# Results for crystals that contain sulfur: transverse speed of sound and band gap

The table lists the transverse speed of sound and band gap of 8 crystals that contain sulfur, which we calculate with PBEsol in VASP. Calculations of this kind leave open whether each crystal can actually be made, and some of the crystals exist only on paper.

\begin{tabular}{lrrr}
\hline
crystal & structure & transverse speed of sound (km/s) & band gap (eV) \\
\hline
CdHg3TeS3 & P3m1 & 1.40 & 0.0 \\
Pd3PtS4 & Fmmm & 1.79 & 0.0 \\
Pb4Te2SeS & Pmmm & 1.87 & 0.0 \\
LuTlS2 & R-3m & 2.02 & 1.0 \\
HfTiSi2S8 & I-4m2 & 3.49 & 0.9 \\
CaS & rock salt & 3.96 & 2.2 \\
Al2CS & I-42d & 4.99 & 1.6 \\
FeS2 & Pnnm & 5.22 & 0.9 \\
\hline
\end{tabular}

Crystals with a higher transverse speed of sound mostly have a larger band gap as well. FeS2 departs from this tendency. Its transverse speed of sound is higher than that of CaS (5.22 km/s against 3.96 km/s), but its band gap is smaller (0.9 eV against 2.2 eV).